Calculated values of distance to the site's neighbours and change in volume per atom across nitrogen-doped crystals

We report the distance to the site's neighbours and change in volume per atom of 10 nitrogen-doped crystals. Every value results from a calculation with HSE06 in the unnamed code.

```
crystal     crystal structure                     defect  mean distance to neighbours (Å)  change in volume (%)
Ba3TiTa2O9              P-3m1  N-doped, cell of 45 atoms                             1.98                 0.055
Mg2VO3                   Immm  N-doped, cell of 36 atoms                             2.08                −0.045
Nb3S4                  P6_3/m  N-doped, cell of 28 atoms                             2.37                −3.008
Ge                   P6_3/mmc  N-doped, cell of 48 atoms                             2.11                −2.263
La3GaO                  Pm-3m  N-doped, cell of 35 atoms                             2.49                 0.500
NbC                 rock salt  N-doped, cell of 54 atoms                             2.28                −0.126
ZrHf2C2                  R-3m  N-doped, cell of 35 atoms                             2.30                −0.572
Nb2Si3C5                 P3m1  N-doped, cell of 40 atoms                             1.96                −0.433
Ir3S8                     R-3  N-doped, cell of 33 atoms                             2.03                −2.428
In2Ni3Se2                R-3m  N-doped, cell of 28 atoms                             1.84                −2.893
```

In this set, the distance to the site's neighbours does not follow the change in volume per atom in any evident way. Averaged over the 3 crystals that contain oxygen, the change in volume per atom is 0.170 %. The other crystals give a mean of −1.675 %.